**Computed minimum direct gaps of crystals that contain oxygen**

Calculated here with MS2 in GPAW 26.7.0: minimum direct gaps of 15 crystals that contain oxygen, one row per crystal. Structures were relaxed beforehand with LDA. The mean atomic mass is not a calculated result but follows directly from the formula.

| crystal | structure | minimum direct gap (eV) | mean atomic mass (u) |
|---|---|---|---|
| LiLa4CuO8 | Cmmm | 1.44 | 53.9 |
| Ta2O5 | I4/mmm | 1.91 | 63.1 |
| HfGeO4 | Cmmm | 2.05 | 52.5 |
| Ta2O5 | C2/m | 2.34 | 63.1 |
| KLaTi2O6 | P4/mmm | 2.53 | 37.0 |
| Ga3InO6 | R3 | 2.72 | 42.0 |
| KNbO3 | P4mm | 2.75 | 36.0 |
| HfTiO4 | I-4m2 | 3.02 | 48.4 |
| Al2GaInO6 | Cm | 3.22 | 33.5 |
| Lu2ScGaO6 | P-6m2 | 3.31 | 56.1 |
| RbLaO2 | R-3m | 3.58 | 64.1 |
| KLaO2 | R-3m | 3.98 | 52.5 |
| GeO2 | P3_121 | 4.01 | 34.9 |
| KLaHf2O6 | Pmm2 | 4.01 | 63.1 |
| NaLaO2 | R-3m | 4.72 | 48.5 |

Knowing the minimum direct gap of a crystal here says little about its mean atomic mass. Replacing one element by the next one down its group lowers the minimum direct gap every time: NaLaO2 4.72 eV, KLaO2 3.98 eV, RbLaO2 3.58 eV.